**The formation energies of crystals that contain nitrogen**

In this example, VASP and RPA@r2SCAN were used to calculate the formation energies for 14 crystals that contain nitrogen, and the results are collected in the table below. Before these calculations, the crystal structures had been relaxed with r2SCAN. Strictly speaking, the mean atomic mass is not a result of these calculations but a value that follows from the formula.

<table>
<tr><th>crystal</th><th>mean atomic mass (u)</th><th>formation energy (eV/atom)</th></tr>
<tr><td>AgAsN2 (I-42d)</td><td>53</td><td>0.505</td></tr>
<tr><td>AgCSN (R3m)</td><td>41</td><td>0.252</td></tr>
<tr><td>ZnSnN2 (R-3m)</td><td>53</td><td>0.121</td></tr>
<tr><td>Al3GaP2N2 (I4/mmm)</td><td>30</td><td>-0.159</td></tr>
<tr><td>ZnGa2GeN4 (I-42m)</td><td>42</td><td>-0.474</td></tr>
<tr><td>NbMo2N3 (P6_322)</td><td>54</td><td>-0.631</td></tr>
<tr><td>ScInN2 (Pmn2_1)</td><td>47</td><td>-0.857</td></tr>
<tr><td>Nb4CN3 (Fmm2)</td><td>53</td><td>-0.995</td></tr>
<tr><td>MgWN2 (P6_3/mmc)</td><td>59</td><td>-0.997</td></tr>
<tr><td>TaN (NiAs type)</td><td>97</td><td>-1.180</td></tr>
<tr><td>TaNb2N3 (R32)</td><td>68</td><td>-1.240</td></tr>
<tr><td>HfTiCN (R3m)</td><td>63</td><td>-1.399</td></tr>
<tr><td>TiAlN2 (R-3m)</td><td>26</td><td>-1.479</td></tr>
<tr><td>ScVN2 (R-3m)</td><td>31</td><td>-1.555</td></tr>
</table>

Looking down the column, AgAsN2 has the highest formation energy in the table (0.505 eV/atom), while ScVN2 has the lowest (-1.555 eV/atom). In this set of crystals, the mean atomic mass does not tell us much about the formation energy. The two show no clear connection.